**A table of crystals that contain sodium with their minimum direct gaps**

We consider 7 crystals that contain sodium. Their minimum direct gaps, given in the table, are results of PBE calculations carried out in CP2K. It should be mentioned that the crystal structures had been relaxed with PBEsol before these values were calculated. The mean atomic mass in the table is not a result of the calculations. It follows directly from the chemical formula.

| crystal | structure | minimum direct gap (eV) | mean atomic mass (u) |
|---|---|---|---|
| NaScHf2O6 | Pmm2 | 3.442 | 52.09 |
| NaNbO3 | R3m | 3.329 | 32.78 |
| NaLiHfMoO6 | R3 | 2.348 | 40.04 |
| NaLaTi2O6 | P4/mmm | 2.151 | 35.36 |
| Na2VNO6 | R32 | 2.138 | 20.69 |
| NaInS2 | R-3m | 2.068 | 50.48 |
| KNa2IrF6 | Fm-3m | 1.466 | 39.13 |

In this table, the minimum direct gap and the mean atomic mass show no clear relation to each other. The crystals NaLaTi2O6 and Na2VNO6 have nearly the same minimum direct gap (2.151 eV and 2.138 eV) but clearly different mean atomic masses (35.36 u and 20.69 u).